## Table: density of states near the Fermi level, formation energy and volume per atom of crystals of space group P6/mmm

Below are 7 crystals of space group P6/mmm. Their density of states near the Fermi level, formation energy and volume per atom come from calculations with LDA, run in GPAW 26.7.0.

```
crystal   DOS within 0.2 eV of the Fermi level (states/eV per atom)  formation energy (eV/atom)  volume per atom (Å³)
TiNbB4                                                          0.2                      -0.986                 8.526
ZrNbB4                                                          0.2                      -0.958                 9.331
HfNbB4                                                          0.2                      -0.951                 9.198
LaIr3Si2                                                        0.2                      -0.925                16.267
BaSi2                                                           0.6                      -0.417                23.774
LaZn5                                                           0.4                      -0.310                16.653
NiGe                                                            0.6                      -0.295                13.376
```

The highest formation energy in this set belongs to NiGe, and the lowest formation energy belongs to TiNbB4. Their values are -0.295 eV/atom and -0.986 eV/atom. Most crystals with a higher density of states near the Fermi level also have a higher formation energy. This is a tendency, not a strict rule. BaSi2 and LaZn5 go against this tendency. BaSi2 has the higher density of states near the Fermi level of the two (0.6 states/eV per atom and 0.4 states/eV per atom), but its formation energy of -0.417 eV/atom is lower than that of LaZn5, which is -0.310 eV/atom. Consider the series TiNbB4 -0.986 eV/atom, ZrNbB4 -0.958 eV/atom, HfNbB4 -0.951 eV/atom. Only one element changes, moving down a group, and the formation energy increases every time. The 3 crystals that contain niobium have a mean formation energy of -0.965 eV/atom. For the rest, the mean is -0.487 eV/atom.